Listed below are 8 crystals of space group P3m1 that contain carbon. For each, the lattice parameter a and density were calculated with r2SCAN, using the unnamed plane-wave code.

| crystal | a (Å) | density (g/cm³) |
|---|---|---|
| WC | 3.1596 | 12.8 |
| Ga2CO | 3.3006 | 5.6 |
| Ta2Nb2CN3 | 2.9673 | 11.3 |
| WSiC2 | 3.0928 | 8.5 |
| Si5Ge5C2 | 3.6826 | 4.0 |
| Nb3VC2 | 3.0860 | 7.3 |
| ZrSi3Ge2C2 | 3.2216 | 4.7 |
| Si5Ge2SnC4 | 3.4023 | 4.4 |

A higher density tends to go with a smaller lattice parameter a. The rule does not hold for every pair. WC and Nb3VC2 go against this tendency. WC has the higher density of the two (12.8 g/cm³ against 7.3 g/cm³). Yet its lattice parameter a is larger (3.1596 Å against 3.0860 Å). The 3 crystals that contain germanium have a mean lattice parameter a of 3.4355 Å. The other crystals have a mean of 3.1213 Å. The lattice parameter a ranges from 2.9673 Å for Ta2Nb2CN3 to 3.6826 Å for Si5Ge5C2.